A table of band gap and formation energy for crystals that contain sodium

The values in the following table, the band gap and formation energy of 10 crystals that contain sodium, were obtained from PBEsol calculations in Quantum ESPRESSO. Unlike the other columns, the mean atomic mass is not calculated but taken from the chemical formula.

```
crystal,structure,mean atomic mass (u),band gap (eV),formation energy (eV/atom)
Na3LiScNbN4,Pm,27.0,0.000,-0.731
NaLaTi2Se6,P4/mmm,73.1,0.000,-1.156
Na2CdFeAs2,P-4m2,60.7,0.000,-0.152
NaAg2Sb,Heusler,90.1,0.000,-0.097
NaAg4Sb2,R-3m,99.7,0.000,-0.082
NaLiTaNbS6,R3,49.6,1.193,-1.035
NaLaTi2O6,P4/mmm,35.4,1.958,-3.149
NaLaS2,I4_1/amd,56.5,2.291,-1.871
Na2ZnS2,Ibam,35.1,2.394,-0.993
Na4I3F,Pm-3m,61.5,3.691,-1.550
```

On the whole, the band gap is smaller where the formation energy is higher, although the rule is not strict. Not every pair fits, however. Compared with NaLaTi2Se6, Na2ZnS2 has the higher formation energy, -0.993 eV/atom against -1.156 eV/atom, and still its band gap of 2.394 eV is larger than the 0.000 eV of NaLaTi2Se6. Compared with measurement, PBEsol usually underestimates band gaps.